# Calculated orbital moment of the most magnetic element and density for crystals that contain manganese

The table below lists the orbital moment of the most magnetic element and density of 13 crystals that contain manganese, calculated with PBEsol in GPAW 26.7.0.

```
crystal             orbital moment of the most magnetic element (μB)  density (g/cm³)
MnS (wurtzite)                                                0.0049             3.40
Mn3Ga (Cu3Au type)                                            0.0149             8.37
MnPd5 (Cmmm)                                                  0.0209            11.27
MnPd7 (Cmmm)                                                  0.0247            11.48
MnNi3 (Cu3Au type)                                            0.0274             8.88
MnTe (zinc blende)                                            0.0278             5.01
MnNi6Sn (P4/mmm)                                              0.0284             9.40
MnFe (CsCl type)                                              0.0422             8.53
KMnSb (P4/nmm)                                                0.0472             4.37
CaMn2Sb2 (P-3m1)                                              0.0485             5.74
RbMnSb (P4/nmm)                                               0.0543             4.81
MnPt5 (Cmmm)                                                  0.0554            19.36
CaMn2Bi2 (P-3m1)                                              0.0867             7.35
```

In this table, the density and the orbital moment of the most magnetic element are not related in any clear way. The lowest orbital moment of the most magnetic element belongs to MnS, at 0.0049 μB. The highest belongs to CaMn2Bi2, at 0.0867 μB.